### Calculated volume per atom and density for crystals of space group Immm

None of the values in this table are measured. The volume per atom and density of these 20 crystals of space group Immm come from PBEsol calculations carried out in VASP. Unlike the other columns, the mean atomic mass needs no calculation, since the formula alone fixes it.

| crystal | volume per atom (Å³) | density (g/cm³) | mean atomic mass (u) |
|---|---|---|---|
| Sn | 26.65 | 7.40 | 119 |
| ScAl2As3 | 18.90 | 4.74 | 54 |
| MgGaF5 | 12.47 | 3.60 | 27 |
| Mg | 22.69 | 1.78 | 24 |
| Ba2BiSb2 | 35.80 | 6.75 | 145 |
| MgBH5 | 8.76 | 1.09 | 6 |
| GeSn3O8 | 11.50 | 6.70 | 46 |
| LiSiI5 | 38.60 | 4.12 | 96 |
| K | 71.14 | 0.91 | 39 |
| RbCl | 35.09 | 2.86 | 60 |
| Sr2BiSb2 | 32.41 | 6.43 | 126 |
| Mg2BiAs2 | 22.40 | 6.04 | 81 |
| Be2BiSb2 | 20.92 | 7.47 | 94 |
| Ni5Si2 | 11.08 | 7.48 | 50 |
| LiF | 8.00 | 2.69 | 13 |
| PdGe2S3 | 18.09 | 5.32 | 58 |
| Al2GaN3 | 8.66 | 5.30 | 28 |
| B2BiSb3 | 21.10 | 7.82 | 99 |
| Br | 30.84 | 4.30 | 80 |
| AlGa2P3 | 16.36 | 4.39 | 43 |

The highest density in the table belongs to B2BiSb3, at 7.82 g/cm³, and the lowest to K, at 0.91 g/cm³. On the whole, mean atomic mass and density move in the same direction here. Crystals with a higher mean atomic mass mostly show a higher density. LiSiI5 and GeSn3O8 run against this: LiSiI5 has the higher mean atomic mass (96 u against 46 u), yet its density is lower (4.12 g/cm³ against 6.70 g/cm³). For LiSiI5 the atoms are heavier than for GeSn3O8, but they also take up more room, 38.60 Å³ per atom against 11.50 Å³. Because density is mean atomic mass over volume per atom, the larger volume explains why LiSiI5 is the less dense of the two. Averaged over the 4 crystals that contain antimony, the density is 7.12 g/cm³, compared with 4.29 g/cm³ for the remaining ones.